Calculations with PBEsol, run in GPAW, provide the minimum optical phonon frequency, bulk modulus and formation energy of the 10 crystals that contain antimony below.

| crystal | structure | min. optical phonon at Γ (cm⁻¹) | bulk modulus (GPa) | formation energy (eV/atom) |
|---|---|---|---|---|
| GaIn4Sb5 | Imm2 | 35.4 | 45.4 | −0.0866 |
| AlSb | wurtzite | 44.5 | 53.9 | −0.1202 |
| Ga5Sb4As | I-4 | 67.3 | 56.7 | −0.1628 |
| Al2SbAs | R3m | 56.7 | 61.2 | −0.2417 |
| Al3SbAs2 | I-4m2 | 67.6 | 65.2 | −0.3024 |
| Al4SbAs3 | Pmm2 | 64.8 | 66.8 | −0.3377 |
| Al3SbAsP | P3m1 | 52.2 | 68.1 | −0.3233 |
| InB2Sb2As | Imm2 | 60.3 | 84.7 | 0.2523 |
| AlBSbP | P3m1 | 83.8 | 91.1 | −0.0628 |
| TaNbSb2 | Imm2 | 105.3 | 143.4 | −0.1281 |

Of all entries, InB2Sb2As has the highest formation energy (0.2523 eV/atom) and Al4SbAs3 the lowest formation energy (−0.3377 eV/atom). The formation energy and the bulk modulus show no clear relation in this table. Averaged over the 6 crystals that contain aluminium, the formation energy is −0.2314 eV/atom. The remaining crystals average −0.0313 eV/atom.